# Crystals that contain molybdenum: calculated density, mean nearest-neighbour distance and formation energy

The table lists 9 crystals that contain molybdenum with their density, mean nearest-neighbour distance and formation energy, calculated with rev-vdW-DF2 in VASP. The formula alone fixes the mean atomic mass, so this column is not a calculated result.

| crystal | structure | mean atomic mass (u) | density (g/cm³) | mean nearest-neighbour distance (Å) | formation energy (eV/atom) |
|---|---|---|---|---|---|
| TiMo2S6 | P-31m | 48.0 | 4.49 | 2.41 | −0.992 |
| Ta5Mo | Cmmm | 166.8 | 15.82 | 2.80 | −0.054 |
| V2WMoTe8 | Pmm2 | 116.9 | 7.80 | 2.69 | −0.206 |
| Mo4Te3Se3SO | Pm | 87.6 | 6.83 | 2.47 | −0.567 |
| Ta3MoSe8 | Imm2 | 105.9 | 8.09 | 2.58 | −0.769 |
| TiTa2MoS8 | Pmm2 | 63.5 | 5.58 | 2.44 | −1.150 |
| Re2Mo2Se7S | Cm | 95.8 | 7.90 | 2.49 | −0.469 |
| WMo3Te6Se2 | Cm | 116.3 | 7.95 | 2.64 | −0.303 |
| MoN | I4/mmm | 55.0 | 7.90 | 2.08 | −0.323 |

A higher mean atomic mass tends to go with a larger mean nearest-neighbour distance in this table. MoN and TiMo2S6 go against this tendency: MoN has the higher mean atomic mass (55.0 u against 48.0 u), yet its mean nearest-neighbour distance, 2.08 Å, is smaller than that of TiMo2S6, 2.41 Å. Of all entries, Ta5Mo has the largest mean nearest-neighbour distance (2.80 Å) and MoN has the smallest (2.08 Å).